### Table of outward shift of the neighbours and maximum shift of a host atom for point defects in crystals that contain gallium

This entry holds the outward shift of the neighbours and maximum shift of a host atom of 12 point defects in crystals that contain gallium, as calculated with PBEsol in Quantum ESPRESSO.

| crystal | crystal structure | defect | mean outward shift of neighbours (Å) | max. shift of a host atom (Å) |
|---|---|---|---|---|
| Ga5SbAs4 | R3m | Ga vacancy (site 3 of 5), cell of 29 atoms | -0.379 | 0.417 |
| GaBP2 | P3m1 | Ga vacancy (site 2 of 2), cell of 31 atoms | -0.313 | 0.336 |
| AlGaIn4N6 | P3m1 | In vacancy (site 3 of 4), cell of 35 atoms | 0.099 | 0.168 |
| GaInAsN | P3m1 | In-on-Ga antisite (next to 1 N), cell of 32 atoms | 0.166 | 0.166 |
| GaInP2 | P3m1 | Ga-on-P antisite (next to 1 Ga and 3 In), cell of 36 atoms | 0.045 | 0.163 |
| GaInN2 | P3m1 | In-on-Ga antisite, cell of 36 atoms | 0.151 | 0.154 |
| Ga3InN4 | P3m1 | N vacancy (site 1 of 4), cell of 31 atoms | -0.031 | 0.140 |
| MnGa | P4/mmm | Ga-on-Mn antisite, cell of 32 atoms | 0.019 | 0.105 |
| LiGaPd2 | Heusler | Pd-on-Li antisite, cell of 32 atoms | 0.071 | 0.071 |
| Sc3GaN4 | Pmmm | Sc-on-Ga antisite, cell of 32 atoms | 0.017 | 0.042 |
| GaAu5 | R32 | Ga vacancy, cell of 23 atoms | -0.026 | 0.034 |
| GaIn4As5 | R3m | As-on-In antisite (site 1 of 4), cell of 30 atoms | -0.024 | 0.034 |

Outward shift of the neighbours and maximum shift of a host atom do not appear to be connected in any clear way here. The largest outward shift of the neighbours in the table belongs to the In-on-Ga antisite in GaInAsN (0.166 Å), the smallest to the Ga vacancy in Ga5SbAs4 (-0.379 Å).